For 14 crystals of space group Pm-3m that contain carbon, the lattice parameter a and density were calculated with MACE-MPA-0, using MACE 0.3.16, and are listed in the table. The column for mean atomic mass needs no calculation, since the formula determines it.

| crystal | mean atomic mass (u) | a (Å) | density (g/cm³) |
|---|---|---|---|
| Ta4C | 147.2 | 4.3094 | 15.27 |
| Gd3SbC | 121.1 | 4.9532 | 8.27 |
| ErRh3C | 97.6 | 4.1444 | 11.38 |
| DyRh3C | 96.6 | 4.1593 | 11.15 |
| Hf3NbC4 | 84.6 | 4.6132 | 11.44 |
| YRh3C | 81.9 | 4.1665 | 9.40 |
| Y3SbC | 80.1 | 4.8854 | 5.70 |
| Ti3TlC | 72.0 | 4.2315 | 7.89 |
| TaMo3C4 | 64.6 | 4.4042 | 10.05 |
| Mn3SnC | 59.1 | 3.9595 | 7.91 |
| TiNb3C4 | 46.8 | 4.4622 | 7.00 |
| V4C | 43.2 | 3.9748 | 5.71 |
| SiGe3C4 | 36.8 | 4.3687 | 5.86 |
| Sc4C3N | 28.7 | 4.6532 | 3.79 |

Among these crystals, Gd3SbC has the largest lattice parameter a (4.9532 Å) and Mn3SnC the smallest (3.9595 Å). Across these entries, the lattice parameter a and the density vary without an evident pattern between them.